# Computed density and volume per atom of selected crystals with the hcp structure

We calculated the density and volume per atom of 10 crystals with the hcp structure with PBE in the unnamed plane-wave code, and the table summarizes the results.

| crystal | density (g/cm³) | volume per atom (Å³) |
|---|---|---|
| Eu | 6.00 | 42.1 |
| Ir | 21.92 | 14.6 |
| Re | 20.68 | 15.0 |
| Ga | 6.08 | 19.0 |
| Hf | 13.15 | 22.6 |
| S | 3.12 | 17.1 |
| Sn | 7.09 | 27.8 |
| Cd | 8.14 | 22.9 |
| N | 3.28 | 7.1 |
| Rh | 12.12 | 14.1 |

The volume per atom and the density do not appear to be related in any clear way for these crystals. The density follows directly from two quantities, the mean atomic mass and the volume per atom. Dividing the first by the second, with u and Å³ as units, and multiplying by 1.6605 gives g/cm³. Of all the crystals listed, Ir has the highest density, at 21.92 g/cm³. The lowest value belongs to S, at 3.12 g/cm³.